## Table of density of states near the Fermi level and Fermi velocity for crystals that contain indium

FLEUR MaX-R8.1 calculations with PBE supplied the density of states near the Fermi level and Fermi velocity of the 14 crystals that contain indium tabulated below. The geometries used here come from an earlier relaxation with PBEsol.

<table>
<tr><th>crystal</th><th>structure</th><th>DOS within 0.2 eV of the Fermi level (states/eV per atom)</th><th>mean Fermi velocity (×10⁵ m/s)</th></tr>
<tr><td>InCo</td><td>R-3m</td><td>0.85</td><td>3.4</td></tr>
<tr><td>InNi</td><td>WC type</td><td>0.58</td><td>5.2</td></tr>
<tr><td>InNiPdSn</td><td>P3m1</td><td>0.51</td><td>5.8</td></tr>
<tr><td>AgInTe2</td><td>R-3m</td><td>0.53</td><td>6.3</td></tr>
<tr><td>AlInAs2</td><td>Amm2</td><td>0.52</td><td>6.4</td></tr>
<tr><td>LiIn2Ru</td><td>Heusler</td><td>0.49</td><td>6.5</td></tr>
<tr><td>InS</td><td>NiAs type</td><td>0.33</td><td>6.7</td></tr>
<tr><td>GaInP2</td><td>R-3m</td><td>0.53</td><td>6.9</td></tr>
<tr><td>InNiAuSn</td><td>P3m1</td><td>0.50</td><td>7.6</td></tr>
<tr><td>NaInPtPb</td><td>F-43m</td><td>0.34</td><td>8.7</td></tr>
<tr><td>InBi</td><td>rock salt</td><td>0.63</td><td>11.1</td></tr>
<tr><td>Li2InPb</td><td>Heusler</td><td>0.34</td><td>11.6</td></tr>
<tr><td>LiInAg2</td><td>Heusler</td><td>0.27</td><td>12.7</td></tr>
<tr><td>InCu2Au</td><td>F-43m</td><td>0.26</td><td>12.8</td></tr>
</table>

InCo shows the highest density of states near the Fermi level in the table (0.85 states/eV per atom), while InCu2Au shows the lowest (0.26 states/eV per atom). In most cases, a crystal whose density of states near the Fermi level is higher has a lower Fermi velocity. InBi runs against this tendency: its density of states near the Fermi level of 0.63 states/eV per atom is higher than that of InNiPdSn (0.51 states/eV per atom), yet its Fermi velocity, 11.1 ×10⁵ m/s, is higher than the 5.8 ×10⁵ m/s of InNiPdSn. Split by whether they contain lithium, the crystals give mean densities of states near the Fermi level of 0.37 states/eV per atom for the 3 that do and 0.51 states/eV per atom for the others.

Some of these crystals exist only on paper, and calculations like these do not tell whether all of them can be made.